**Table of volume per atom and density for crystals of two elements**

The table lists the volume per atom and density of 17 crystals of two elements, calculated with revPBE+D3(BJ) in the unnamed code.

| crystal | structure | volume per atom (Å³) | density (g/cm³) |
|---|---|---|---|
| NaI | rock salt | 32.44 | 3.84 |
| PbTe | CsCl type | 29.98 | 9.27 |
| GaSb | zinc blende | 28.39 | 5.60 |
| CdSe | wurtzite | 28.25 | 5.62 |
| GaSe | P6_3/mmc | 23.96 | 5.15 |
| ScS | rock salt | 16.73 | 3.82 |
| Ta2O5 | P2/m | 14.00 | 7.49 |
| HfB | rock salt | 13.71 | 11.46 |
| NiPt | P4/mmm | 12.80 | 16.46 |
| ZrN | rock salt | 11.73 | 7.45 |
| GaN | zinc blende | 11.48 | 6.06 |
| TaC | rock salt | 10.88 | 14.72 |
| SiC | wurtzite | 10.17 | 3.27 |
| TiC | rock salt | 9.73 | 5.11 |
| GaN | rock salt | 9.41 | 7.39 |
| NiO | rock salt | 9.27 | 6.69 |
| AlN | rock salt | 8.12 | 4.19 |

Across the table, the volume per atom and the density vary without a recognizable connection. Density follows from two quantities, the mean atomic mass and the volume per atom, as their quotient. Using u for mass and Å³ for volume, a factor of 1.6605 gives the value in g/cm³.